## The band gap and formation energy of crystals that contain aluminium

The table collects calculated band gap and formation energy for 9 crystals that contain aluminium. The method was r2SCAN, and the program GPAW. The column for mean atomic mass is included for comparison. It is fixed by the formula rather than obtained from the calculations.

| crystal | structure | band gap (eV) | formation energy (eV/atom) | mean atomic mass (u) |
|---|---|---|---|---|
| Sc5AlN6 | P2/m | 0.566 | -2.0004 | 27.98 |
| Sc2Al2InN5 | C2/c | 2.043 | -1.2975 | 32.87 |
| La2ScAl3O9 | Cmmm | 2.613 | -3.4209 | 36.51 |
| LuScAl2O6 | I-42m | 3.455 | -3.4249 | 36.99 |
| TaNbAl12W2 | Pmmm | 0.000 | -0.2860 | 60.33 |
| Al2RhRu | Heusler | 0.000 | -0.9804 | 64.49 |
| Al3Sb2As | Imm2 | 1.356 | -0.3771 | 66.56 |
| Al3Ga3Sb4As2 | Cm | 0.786 | -0.3310 | 77.25 |
| Nb6AlGa | Pm-3 | 0.000 | -0.2372 | 81.77 |

Crystals with a larger band gap mostly have a lower formation energy. Compare Al3Sb2As with Sc5AlN6. The band gap of Al3Sb2As is 1.356 eV, that of Sc5AlN6 0.566 eV, and yet the formation energy of Al3Sb2As (-0.3771 eV/atom) is higher than that of Sc5AlN6 (-2.0004 eV/atom). The comparison of Al3Ga3Sb4As2 with Al2RhRu provides a further case. For Al3Ga3Sb4As2 the band gap is 0.786 eV, which is larger than the 0.000 eV found for Al2RhRu, and yet the formation energy of Al3Ga3Sb4As2, at -0.3310 eV/atom, is higher than that of Al2RhRu, at -0.9804 eV/atom. The mean band gap is 2.169 eV for the 4 crystals that contain scandium and 0.428 eV for the rest of the table.